This table gives calculated values of the mean nearest-neighbour distance and density for 10 crystals of space group P-3m1. The calculations used MACE-MPA-0 and were carried out in MACE. The mean atomic mass follows from the formula of each compound and is included for reference, not as a calculated result.

```
crystal    mean atomic mass (u)  mean nearest-neighbour distance (Å)  density (g/cm³)
TiCdAg2O4                  55.0                                2.077             6.53
CrMoN2                     44.0                                2.087             7.93
Ga2InN3                    49.4                                2.180             7.62
TiTa2C3                    74.3                                2.206            11.40
Ce2O3                      65.6                                2.378             7.15
Al3RhIr2                   94.7                                2.599            11.56
PdRh5                     103.5                                2.702            12.00
Cu3IBr2                    79.6                                2.756             6.23
SrCd2Si2                   73.7                                2.825             4.65
MnZnTe2                    93.9                                2.897             6.35
```

The largest mean nearest-neighbour distance in the table belongs to MnZnTe2, with 2.897 Å. The smallest mean nearest-neighbour distance is that of TiCdAg2O4, with 2.077 Å. As a rule, though with some deviations, the crystals whose mean nearest-neighbour distance is larger are also those whose mean atomic mass is higher. SrCd2Si2 and Al3RhIr2 do not follow the tendency. The mean nearest-neighbour distance is 2.825 Å for SrCd2Si2 and 2.599 Å for Al3RhIr2, so larger for SrCd2Si2, while the mean atomic mass of SrCd2Si2 (73.7 u) is lower than that of Al3RhIr2 (94.7 u). For Ga2InN3 the mean nearest-neighbour distance is 2.180 Å and for TiTa2C3 it is 2.206 Å, almost the same value, while the mean atomic mass amounts to 49.4 u for the former and 74.3 u for the latter.